For 16 crystals of space group R-3m, the formation energy, longitudinal speed of sound, shear modulus and bulk modulus were calculated with PET-MAD-S 1.6. The program used was UPET 0.3.1. The table below shows the results.

```
crystal   formation energy (eV/atom)  longitudinal speed of sound (km/s)  shear modulus (GPa)  bulk modulus (GPa)
CdAu4                        -0.0382                                2.79                 14.3              108.91
MgSn2Bi2                      0.0068                                2.98                 20.3               39.58
SnPb6Se7                     -0.6470                                3.16                 22.4               47.30
ZrAg                          0.1573                                3.24                 12.1               68.81
InCuSn                       -0.0098                                3.43                 20.5               62.77
Sr2PBr                       -1.8884                                4.00                 20.1               32.86
TiSn3S8                      -0.7525                                4.59                 28.1               46.85
Ga13C2                        0.1374                                4.74                 36.6               69.85
TiTaSi2                      -0.3126                                5.43                 54.5              139.26
Nb3N2                        -1.0092                                6.25                 64.0              231.28
YIn4N5                       -0.3700                                6.26                 99.4              178.58
YGaN2                        -1.0136                                6.38                 60.1              184.32
Al2In5N7                     -0.2690                                6.81                110.9              204.12
Hf2Ti3C5                     -1.0473                                7.45                178.2              226.13
Sc4C3                        -0.5303                                7.71                 55.8              114.22
ZnSiN2                       -0.5031                                8.25                116.2              249.26
```

The table shows a tendency for the longitudinal speed of sound to increase with the shear modulus. Some crystals do not fit this tendency. Compare SnPb6Se7 and Sr2PBr. SnPb6Se7 has the higher shear modulus, 22.4 GPa against 20.1 GPa. Its longitudinal speed of sound, however, is lower: 3.16 km/s against 4.00 km/s.